This table gives calculated values of elastic constant C11 and transverse speed of sound for 13 crystals that contain hafnium. The calculations were done with SevenNet-l3i5 in SevenNet 0.13.0. The mean atomic mass is included for comparison. It follows from the formula rather than from the calculations.

\begin{tabular}{lrrrr}
\hline
crystal & structure & mean atomic mass (u) & C11 (GPa) & transverse speed of sound (km/s) \\
\hline
Hf5Se4 & I4/m & 134 & 104.71 & 1.9 \\
HfNiGe & half-Heusler & 103 & 196.57 & 1.9 \\
HfWSiC & R3m & 101 & 255.66 & 2.3 \\
HfTiO2 & P-6 & 65 & 304.26 & 3.2 \\
Hf2TiN2O & I4/mmm & 75 & 325.73 & 2.7 \\
CaHfSO2 & P4/mmm & 57 & 344.75 & 3.4 \\
HfTiSiGeO8 & I-4m2 & 38 & 363.95 & 3.9 \\
Hf4CrCN4 & R3m & 83 & 368.53 & 2.4 \\
HfNbO4 & I4\_1md & 56 & 397.98 & 3.1 \\
HfWN2 & P-3m1 & 98 & 443.06 & 2.6 \\
HfMoCN & R3m & 75 & 444.67 & 2.8 \\
ZrHf2TiN4 & I-4m2 & 69 & 492.99 & 3.5 \\
HfC & rock salt & 95 & 501.87 & 3.7 \\
\hline
\end{tabular}

Broadly speaking, where the transverse speed of sound is higher, the mean atomic mass is lower. Not every pair follows this. The mean atomic mass of HfC (95 u) is higher than that of HfNbO4 (56 u), even though HfC has a higher transverse speed of sound, 3.7 km/s against 3.1 km/s. If we pick out the 4 crystals that contain titanium, their average transverse speed of sound is 3.3 km/s. For the others, it is 2.7 km/s.